## Lattice parameter a and density of crystals of the CsCl type

The data set contains 7 crystals of the CsCl type. For each, the lattice parameter a and density were calculated with LDA, using ABINIT.

```
crystal   a (Å)  density (g/cm³)
YCu      3.3802              6.6
MgAg     3.2371              6.5
ScCu     3.1645              5.7
CsCl     3.9681              4.5
RbBr     3.9671              4.4
LiBr     3.4114              3.6
LiCl     3.1769              2.2
```

In this table, the density and the lattice parameter a show no clear relation. CsCl shows the largest lattice parameter a in the set, 3.9681 Å, while ScCu shows the smallest, 3.1645 Å.